## Crystals that contain molybdenum compared by elastic constant C44, volume per atom and Young's modulus

I ran PET-OMat-S calculations in UPET for 11 crystals that contain molybdenum, and the table collects the resulting elastic constant C44, volume per atom and Young's modulus.

| crystal | C44 (GPa) | volume per atom (Å³) | Young's modulus (GPa) |
|---|---|---|---|
| NbMo3N4 (P-6m2) | 232 | 10.30 | 530.1 |
| Ta2WMoP4 (P3m1) | 183 | 15.22 | 328.5 |
| Ti4MoN5 (R-3m) | 170 | 9.70 | 345.2 |
| Li2MoGeO6 (R-3) | 112 | 9.77 | 252.5 |
| Mn2MoSi (Heusler) | 99 | 12.07 | 276.9 |
| Co3MoSi3Ge (R3) | 82 | 12.47 | 206.6 |
| ZrHfWMo3 (R3m) | 57 | 18.30 | 168.9 |
| GaMo4Te8 (F-43m) | 43 | 25.45 | 99.5 |
| TaMoN2 (P4/mmm) | 41 | 10.52 | 230.8 |
| FeMo4S8 (F-43m) | 32 | 18.02 | 68.8 |
| Ti3Mo5 (Im-3m) | 3 | 15.74 | 38.5 |

- The elastic constant C44 and the Young's modulus largely move in step: the higher the one, the higher the other, as a rule.
- ZrHfWMo3 and TaMoN2 break the pattern. With 57 GPa, ZrHfWMo3 has the higher elastic constant C44 (against 41 GPa for TaMoN2), while its Young's modulus of 168.9 GPa is lower than the 230.8 GPa of TaMoN2.
- On average, the elastic constant C44 is 148 GPa for the 3 crystals that contain nitrogen and 76 GPa for the rest.